Computed work function and mean nearest-neighbour distance for films that contain oxygen

Listed below are the work function and mean nearest-neighbour distance of 15 films that contain oxygen, as calculated with PBEsol in Quantum ESPRESSO.

| crystal | crystal structure | film | work function (eV) | mean nearest-neighbour distance (Å) |
|---|---|---|---|---|
| LiTaO3(010) | Cmcm | 3.8 Å | 5.6 | 1.8844 |
| NiO2(110) | I4/m | 20.0 Å | 7.5 | 1.8486 |
| Ca2CuCl2O2(100) | I4/mmm | 5.7 Å | 4.7 | 2.2813 |
| Ti2SO(010) | Imm2 | 12.2 Å | 3.6 | 2.0986 |
| RhO2(100) | rutile | 11.2 Å | 6.4 | 1.9382 |
| Ba2CuO3(001) | Immm | 13.0 Å | 1.7 | 2.1813 |
| InCuO2(10-10) | R-3m | 4.8 Å | 5.4 | 1.8699 |
| Mg5Mn2Zn3O10(001) | – | 11 Å, Mn at the surface | 2.4 | 2.1041 |
| Ca2CuO3(001) | Immm | 18.1 Å | 2.7 | 2.0464 |
| SrMg2CO(11-20) | – | 8 Å, Sr at the surface | 2.9 | 2.1481 |
| LiCoO2(11-20) | R-3m | 4.2 Å | 4.4 | 1.8663 |
| TaWO4(010) | Cmmm | 10.6 Å | 4.6 | 1.9670 |
| NbWO4(010) | Cmmm | 10.5 Å | 4.6 | 1.9586 |
| MoO2(001) | Fd-3m | 6.1 Å | 5.0 | 1.9517 |
| TiCoO3(0001) | R-3 | 13.8 Å | 4.8 | 1.8876 |

Sorting by mean nearest-neighbour distance brings out a trend: the work function is mostly smaller where the mean nearest-neighbour distance is larger, even if not in every case. For Ca2CuCl2O2(100) and Ca2CuO3(001) the tendency is reversed: mean nearest-neighbour distance 2.2813 Å against 2.0464 Å, work function 4.7 eV against 2.7 eV, so Ca2CuCl2O2(100) has the larger mean nearest-neighbour distance but the larger work function. At the top end of the work function range stands NiO2(110) with 7.5 eV. The bottom end is Ba2CuO3(001) with 1.7 eV.